The table lists the calculated minimum direct gaps of 7 crystals of space group C2/m, obtained at the LAK level with VASP 6.6.1. Before these calculations, the crystal structures had been relaxed with LDA. The average atomic mass came from the formula alone, not from the calculations.

| crystal | mean atomic mass (u) | minimum direct gap (eV) |
|---|---|---|
| Pb4Te2SeS | 149.38 | 0.986 |
| YScN2 | 40.47 | 1.144 |
| Y6GaInN8 | 51.88 | 1.506 |
| ScInN2 | 46.95 | 2.129 |
| Ta2O5 | 63.13 | 2.800 |
| ScAlInN3 | 38.13 | 3.359 |
| Lu2AlGaO6 | 54.26 | 5.013 |

No clear link between the mean atomic mass and the minimum direct gap emerged from these values. At one end of the range was Lu2AlGaO6, with a minimum direct gap of 5.013 eV. At the other was Pb4Te2SeS, with 0.986 eV.